### Crystals of four elements compared by densities of states near the Fermi level

Using SIESTA 5.4.2 with PBEsol, we obtained the densities of states near the Fermi level of 7 crystals of four elements, listed in the table below. The crystal structures had been relaxed with PBE+D3(BJ) before these calculations. The mean atomic mass listed here is derived from the formula rather than calculated.

\begin{tabular}{lrrr}
\hline
crystal & structure & DOS within 0.2 eV of the Fermi level (states/eV per atom) & mean atomic mass (u) \\
\hline
TaMoTe2Se2 & P-6m2 & 0.830 & 115.0 \\
ZrMoTe2Se2 & Cm & 0.540 & 100.1 \\
HfSnP2Br2 & Pm & 0.314 & 86.5 \\
MoSnTe2Se2 & P-6m2 & 0.308 & 104.6 \\
ZnSiPbS4 & R3m & 0.258 & 61.3 \\
GaInTeSe2 & R3m & 0.243 & 94.0 \\
GaAsTeSe2 & R3m & 0.142 & 86.0 \\
\hline
\end{tabular}

At the top of the density of states near the Fermi level range stands TaMoTe2Se2 with 0.830 states/eV per atom. At the bottom stands GaAsTeSe2 with 0.142 states/eV per atom. As the mean atomic mass grows, the density of states near the Fermi level tends to grow with it, though not in every case. An exception appears between MoSnTe2Se2 (mean atomic mass 104.6 u, density of states near the Fermi level 0.308 states/eV per atom) and ZrMoTe2Se2 (mean atomic mass 100.1 u, density of states near the Fermi level 0.540 states/eV per atom). The mean atomic mass is higher for MoSnTe2Se2, but its density of states near the Fermi level is lower.